This section reports the distance to the site's neighbours and change in volume per atom of 19 silicon-doped crystals. The values were calculated with VASP, using r2SCAN.

| crystal | crystal structure | defect | mean distance to neighbours (Å) | change in volume (%) |
|---|---|---|---|---|
| P3N5 | Imm2 | Si-doped, cell of 32 atoms | 1.6945 | 0.96 |
| AlBN2 | P-4m2 | Si-doped, cell of 32 atoms | 1.7424 | -0.57 |
| CaAs2O6 | P-31m | Si-doped, cell of 27 atoms | 1.7840 | -1.19 |
| InN | zinc blende | Si-doped, cell of 32 atoms | 1.7969 | -2.90 |
| BP | wurtzite | Si-doped, cell of 36 atoms | 2.0141 | 0.32 |
| HgS | zinc blende | Si-doped, cell of 54 atoms | 2.1722 | 0.17 |
| PtS | P4_2/mmc | Si-doped, cell of 32 atoms | 2.3141 | 0.29 |
| Ti3NbC4 | Pmmm | Si-doped, cell of 32 atoms | 2.3595 | 3.39 |
| NiAsSe | P2_13 | Si-doped, cell of 24 atoms | 2.3754 | -0.93 |
| Al4SbAs2N | Pmm2 | Si-doped, cell of 32 atoms | 2.3770 | 0.00 |
| Ga2GeS | I-42d | Si-doped, cell of 32 atoms | 2.3804 | -0.38 |
| Al3Ga2As5 | R3m | Si-doped, cell of 30 atoms | 2.3965 | -0.03 |
| AlInAs2 | Cm | Si-doped, cell of 24 atoms | 2.4037 | -1.75 |
| AlGaSbAs | R3m | Si-doped, cell of 28 atoms | 2.4050 | -2.10 |
| BaHfN2 | P4/nmm | Si-doped, cell of 32 atoms | 2.5390 | 4.31 |
| BaAgAs | P6_3/mmc | Si-doped, cell of 24 atoms | 2.5429 | 0.37 |
| Ti4As3 | I-43d | Si-doped, cell of 28 atoms | 2.6226 | -0.37 |
| LiMgSb | half-Heusler | Si-doped, cell of 24 atoms | 2.7012 | -2.19 |
| Ag | hcp | Si-doped, cell of 36 atoms | 2.8772 | -0.74 |

No tendency linking the change in volume per atom to the distance to the site's neighbours could be identified from these data.